For 7 crystals of three elements, we calculated bulk modulus and band gap with WC as implemented in Quantum ESPRESSO 7.5, and the results are collected below.

```
crystal                    bulk modulus (GPa)  band gap (eV)
KMgF3 (cubic perovskite)                 71.0          7.098
NaLiCl2 (P4/mmm)                         29.1          5.373
RbAlO2 (Fd-3m)                           94.9          3.355
SrZrO3 (cubic perovskite)               164.0          3.302
KAlO2 (Fd-3m)                            94.3          2.947
Sc3PbC (Pm-3m)                          104.6          0.000
Y2PN (P4/mmm)                           113.2          0.000
```

On the whole, a crystal with a larger band gap usually has a lower bulk modulus. The tendency does not hold for SrZrO3 and Sc3PbC. The band gap is 3.302 eV for SrZrO3 and 0.000 eV for Sc3PbC, while the bulk modulus is 164.0 GPa and 104.6 GPa respectively, so the bulk modulus of SrZrO3 is higher.